### Basal-plane phonon-limited hole mobility at 300 K and density of crystals of four elements

Using VASP with r2SCAN, we calculated the basal-plane phonon-limited hole mobility at 300 K and density for 12 crystals of four elements. The table shows what came out. The mobility also draws on other calculations: HSE06 bands from VASP, and GGA electron–phonon couplings from Quantum ESPRESSO.

```
crystal    structure  basal-plane phonon-limited hole mobility at 300 K (cm²/(V s))  density (g/cm³)
Al2GaInN4        R3m                                                          37.20              5.1
Y2AlInN4        P3m1                                                          26.57              5.0
Zn2CdSeS2      I-4m2                                                          58.65              4.8
MgCdSnS3        P3m1                                                          17.35              4.7
Zn2BeSeS2      I-4m2                                                          97.43              4.2
AlGa2AsP2      I-4m2                                                         322.73              4.0
AlGa2InP4      P-42m                                                         157.76              3.9
AlGa2InP4      P-4m2                                                         195.17              3.9
MgZn2SeS2      I-4m2                                                          40.77              3.8
Al2InAsP2      I-4m2                                                         240.27              3.7
Al2GaAsP2      I-4m2                                                         185.36              3.4
AlB2AsP2       I-4m2                                                        1059.08              3.4
```

- AlB2AsP2 has the highest basal-plane phonon-limited hole mobility at 300 K here, 1059.08 cm²/(V s), while MgCdSnS3 has the lowest basal-plane phonon-limited hole mobility at 300 K, 17.35 cm²/(V s).
- On the whole, the density goes down as the basal-plane phonon-limited hole mobility at 300 K goes up: where the basal-plane phonon-limited hole mobility at 300 K is higher, the density tends to be lower.
- AlGa2AsP2 and MgZn2SeS2 go against this. Although AlGa2AsP2 has the higher basal-plane phonon-limited hole mobility at 300 K of the two, 322.73 cm²/(V s) against 40.77 cm²/(V s), its density is higher, 4.0 g/cm³ against 3.8 g/cm³.
- Among the crystals that contain arsenic, 4 in all, the mean basal-plane phonon-limited hole mobility at 300 K is 451.86 cm²/(V s), while the remaining crystals average 78.86 cm²/(V s).